# Calculated density of states near the Fermi level and work function of films that contain germanium

For 20 films that contain germanium, the density of states near the Fermi level and work function were calculated in VASP at the PBE level and are listed in the table. The geometries used here were relaxed with PBEsol in a separate step.

| crystal | crystal structure | film | DOS within 0.2 eV of the Fermi level (states/eV per atom) | work function (eV) |
|---|---|---|---|---|
| ScNbSiGe(010) | Pmc2_1 | 15.5 Å | 0.574 | 4.07 |
| Fe3Ge(111) | Cu3Au type | 4.1 Å | 1.031 | 4.69 |
| TiGeSb(100) | P4/nmm | 3.7 Å | 0.860 | 4.26 |
| Ge3Sn4(001) | C2/m | 18.4 Å | 0.471 | 4.15 |
| NaAlGe(100) | P4/nmm | 10.4 Å | 0.179 | 3.48 |
| MnAlGe(100) | P4/nmm | 7.7 Å | 0.639 | 4.56 |
| NiPtSiGe(100) | Pmn2_1 | 3.5 Å | 0.570 | 4.81 |
| VGe2Sb(11-20) | R3m | 5.4 Å | 0.496 | 4.21 |
| NbGe2(001) | I4/mmm | 8.5 Å | 0.386 | 4.10 |
| HfNiSiGe(010) | P2_1/m | 7.3 Å | 0.710 | 4.39 |
| TiSiGe(010) | C2/c | 16.7 Å | 0.483 | 4.51 |
| Ti2SiGe(100) | C2/m | 6.5 Å | 0.686 | 3.63 |
| BeCoNiGe(110) | F-43m | 5.8 Å | 0.535 | 4.92 |
| WGe2(110) | I4/mmm | 11.7 Å | 0.610 | 4.34 |
| Ir2GeO6(001) | – | 10 Å, Ge at the surface | 0.438 | 5.92 |
| Ba6SiGe3Sb2(010) | – | 8 Å, Sb at the surface | 0.867 | 3.17 |
| SnGeSiC(11-20) | R3m | 5.6 Å | 0.423 | 4.77 |
| PdPtGe2(100) | Pmn2_1 | 3.6 Å | 0.369 | 4.86 |
| Ta3Si4Ge2(001) | – | 13 Å, Si at the surface | 0.614 | 4.19 |
| MoGe2(001) | Pnma | 17.1 Å | 0.308 | 3.91 |

No clear trend connects the work function with the density of states near the Fermi level here. The 3 crystals that contain antimony have a mean density of states near the Fermi level of 0.741 states/eV per atom, the others one of 0.531 states/eV per atom.